We calculated the mean nearest-neighbour distance and Debye temperature of 15 crystals of space group Imm2 that contain arsenic with PET-OMat-S, running the calculations in UPET 0.3.1. The table gathers the results.

```
crystal      mean nearest-neighbour distance (Å)  elastic Debye temperature (K)
Ga2In3Sb4As                                2.728                         208.72
GaIn2SbAs2                                 2.592                         236.61
AlIn2SbAs2                                 2.635                         246.87
Ga2InSbAs2                                 2.560                         252.78
In3AsP2                                    2.595                         270.42
In5AsP3N                                   2.490                         286.72
GaInBAs3                                   2.366                         318.93
Al3GaSbAs3                                 2.511                         333.23
Ga5As4N                                    2.289                         338.73
Al3SbAs2                                   2.515                         342.56
HfVAsP                                     2.524                         368.06
Ga5AsP3N                                   2.296                         413.87
TaNbAsP                                    2.567                         424.23
AlGa2AsN2                                  2.027                         484.39
Al5AsP3N                                   2.273                         521.12
```

In this table, mean nearest-neighbour distance and Debye temperature tend to pull against each other, with a larger mean nearest-neighbour distance in most cases pairing with a lower Debye temperature. TaNbAsP and GaInBAs3 run against this tendency. TaNbAsP has the larger mean nearest-neighbour distance of the two (2.567 Å and 2.366 Å), while its Debye temperature is higher (424.23 K and 318.93 K).

Judging by mean nearest-neighbour distance alone, you might expect the trend to hold for HfVAsP and In5AsP3N, since HfVAsP has the larger mean nearest-neighbour distance (2.524 Å against 2.490 Å). It does not hold here either: the Debye temperature of HfVAsP, 368.06 K, is higher than the 286.72 K found for In5AsP3N. Group the crystals by whether they contain indium. The 7 that do have a mean Debye temperature of 260.15 K, the others one of 403.27 K.

We cannot tell from these calculations whether all of the crystals can be made. Some of them exist only on paper.